Elastic constant C33 and shear modulus: calculated values for crystals of space group R3m

The 16 crystals of space group R3m in this table are compared by elastic constant C33 and shear modulus. The calculations used MACE-MPA-0 and were run in MACE 0.3.16.

```
crystal      C33 (GPa)  shear modulus (GPa)
TlAuP2              74                   10
Zn6CdTe5Se2         84                   19
SnPb4Te2Se3         56                   21
Ge2PbC             100                   23
In2Cd3O6           172                   25
Mn2CoAgSb2         139                   26
TaAlSiC            230                   29
VWC2               287                   31
AlGaHgO4           262                   33
ScTaPd2Sn2         165                   39
Mg3AlGaO6          255                   42
AlFe3N4            166                   48
Cu3AgPt            218                   50
HfTaSiC            168                   59
HfTi4Al2N7         464                  133
Hf3TiC3N           511                  188
```

Crystals with a higher elastic constant C33 tend to have a higher shear modulus. VWC2 and HfTaSiC run against this tendency. Although the elastic constant C33 of VWC2 is higher, 287 GPa as against 168 GPa, its shear modulus (31 GPa) is lower than that of HfTaSiC (59 GPa). Among the 3 crystals that contain hafnium, the elastic constant C33 averages 381 GPa, and among the others it averages 170 GPa.